Band gaps of crystals that contain tungsten

For this exercise I calculated the band gaps of 6 crystals that contain tungsten with HSE03, running the unnamed code, and collected the results in the table below. I took crystal structures that had already been relaxed with rVV10. I did not calculate the mean atomic mass. It comes directly from the chemical formula.

```
crystal	mean atomic mass (u)	band gap (eV)
WTeSe (P6_3mc)	130.14	1.1
WMoSe6 (Amm2)	94.20	0.0
WSnSe2S2 (P3m1)	87.44	0.0
WMoS6 (Amm2)	59.02	0.0
WMoO6 (Amm2)	46.97	0.9
W2Te3Se (P3m1)	138.24	0.7
```

Among these crystals, knowing the mean atomic mass tells me little about the band gap.